# Comparing crystals that contain phosphorus by band gap and volume per atom

Here are 8 crystals that contain phosphorus, each with its band gap and volume per atom as calculated using MS-B86bl in VASP.

| crystal | band gap (eV) | volume per atom (Å³) |
|---|---|---|
| BP (wurtzite) | 1.33 | 11.76 |
| MgGeP2 (I-42d) | 1.82 | 22.40 |
| B4As3P (Cm) | 1.28 | 13.32 |
| Al2GaP3 (P3m1) | 1.85 | 20.78 |
| GaP (NiAs type) | 0.00 | 16.80 |
| ZnSiP2 (I-42d) | 1.62 | 19.14 |
| ZrP (P6_3/mmc) | 0.00 | 18.68 |
| ZnSiAsP (I2_12_12_1) | 1.41 | 20.40 |

No crystal in the table has a volume per atom above that of MgGeP2, which comes to 22.40 Å³, and none falls below that of BP, at 11.76 Å³. As a loose trend, the band gap is larger in those crystals whose volume per atom is larger. One pair that breaks the pattern is ZrP and BP. Although ZrP has a larger volume per atom (18.68 Å³, compared with 11.76 Å³ for BP), its band gap is smaller (0.00 eV, compared with 1.33 eV).